### Crystals of space group P4mm: density and elastic constant C12

The density and elastic constant C12 of 13 crystals of space group P4mm are given below. Each value is a calculated result. The calculations used MACE-MPA-0 in MACE.

```
crystal      density (g/cm³)  C12 (GPa)
Na2Mn2BiAs             5.222          5
EuSnCl2O2              5.705         29
CeTi2Ge2Sb             6.510         62
LaYCu2Sb4              7.230         48
Fe3Co3Ni4              8.551         77
HfTiPb2O6              8.761         75
HfNbPb2O6              8.922        103
ZnCo3Ni3Pd             9.153         86
Al5NiPt2Ru2            9.547        149
TiNi3Ru3Mo             9.775        164
NiPtSiGe              10.470        129
Fe2Co2NiPt            10.927        165
Fe2NiPt               11.753         84
```

The highest elastic constant C12 belongs to Fe2Co2NiPt, with 165 GPa. The lowest belongs to Na2Mn2BiAs, with 5 GPa. The density mostly grows with the elastic constant C12. A few crystals may break this pattern. An exception: Al5NiPt2Ru2 has an elastic constant C12 of 149 GPa, above the 84 GPa of Fe2NiPt. Its density, 9.547 g/cm³, is lower than the 11.753 g/cm³ of Fe2NiPt. The 7 crystals that contain nickel have a mean elastic constant C12 of 122 GPa. The remaining crystals average 54 GPa.

Whether each of these crystals can be made remains open. Such calculations do not answer it. Some exist only on paper.